The table below lists the mean nearest-neighbour distance, Fermi velocity and density of states at the Fermi level of 13 crystals that contain nickel, calculated with PBE in the unnamed code. Keep in mind that the mean atomic mass is taken from the formula and is not an output of the calculations.

| crystal | mean nearest-neighbour distance (Å) | mean Fermi velocity (×10⁵ m/s) | DOS at the Fermi level (states/eV per atom) | mean atomic mass (u) |
|---|---|---|---|---|
| VZnNi (Imm2) | 2.53 | 2.16 | 0.88 | 58.3 |
| VNiAg (Imm2) | 2.58 | 2.88 | 0.80 | 72.5 |
| VNiAu (Imm2) | 2.60 | 3.03 | 0.79 | 102.2 |
| FeCoNi2 (P4/mmm) | 2.48 | 3.26 | 0.76 | 58.0 |
| VNiCu (Imm2) | 2.52 | 3.43 | 0.71 | 57.7 |
| Ni2PdSn (Heusler) | 2.64 | 5.59 | 0.62 | 85.6 |
| NiCu2Pt (C2/m) | 2.56 | 4.59 | 0.59 | 95.2 |
| Ni2AgSn (Heusler) | 2.68 | 6.06 | 0.58 | 86.0 |
| Ni2CuSn (Heusler) | 2.59 | 6.07 | 0.57 | 74.9 |
| NiSi2 (I4/mmm) | 2.33 | 6.29 | 0.56 | 38.3 |
| Ni2AuSn (Heusler) | 2.69 | 6.52 | 0.55 | 108.3 |
| ZnNiSn2 (P-3m1) | 2.60 | 8.44 | 0.42 | 90.4 |
| NiB (Cmcm) | 1.95 | 4.69 | 0.28 | 34.8 |

- NiB and VZnNi mark the lower and upper limits of the density of states at the Fermi level, with 0.28 states/eV per atom and 0.88 states/eV per atom respectively.
- Where the density of states at the Fermi level is higher, the Fermi velocity is usually lower.
- The rule does not hold for every pair. Although Ni2CuSn has the higher density of states at the Fermi level (0.57 states/eV per atom, compared with 0.28 states/eV per atom for NiB), its Fermi velocity of 6.07 ×10⁵ m/s is higher than the 4.69 ×10⁵ m/s of NiB.